Calculated with MACE-MPA-0 in MACE, the elastic constant C33, density and elastic constant C44 of 17 crystals that contain zinc are collected in the table below.

| crystal | C33 (GPa) | density (g/cm³) | C44 (GPa) |
|---|---|---|---|
| HfZnCu2Se4 (I-4) | 70.52 | 6.021 | 18 |
| MgZnSe2 (P6_3mc) | 88.12 | 4.032 | 17 |
| Zn5HgTe6 (P3m1) | 84.96 | 5.775 | 17 |
| Zn4Ga2O7 (P6_3/mmc) | 251.67 | 5.584 | 46 |
| Zn8TeSe3S4 (P3m1) | 114.59 | 4.663 | 22 |
| ZnSiSb2 (R3m) | 70.84 | 4.873 | 11 |
| ZnCoTe2 (R-3m) | 80.17 | 7.438 | 23 |
| Zn4HgSe2S3 (R3m) | 113.83 | 5.221 | 20 |
| Ca2Zn2CdO5 (R3m) | 142.24 | 4.296 | 11 |
| ZnPbAsP (P3m1) | 22.93 | 5.976 | 6 |
| Zn3Be2Se4S (R3m) | 136.95 | 4.527 | 27 |
| MgZn2CdSe4 (P3m1) | 90.87 | 4.624 | 16 |
| ZnCdO2 (P-6m2) | 150.01 | 6.146 | 43 |
| ZnCr6GeC2 (P4/mmm) | 337.22 | 6.904 | 46 |
| Zn2AlGa3O8 (R-3m) | 303.70 | 5.561 | 68 |
| Mg2Zn2HgO5 (R3m) | 199.63 | 5.722 | 24 |
| ZnPb6S7 (R-3m) | 80.43 | 7.125 | 12 |

The table shows a tendency for a higher elastic constant C33 to go along with a higher elastic constant C44. Not every pair follows this. For Ca2Zn2CdO5, the elastic constant C33 is higher than for ZnCoTe2 (142.24 GPa against 80.17 GPa), but the elastic constant C44 is lower (11 GPa against 23 GPa).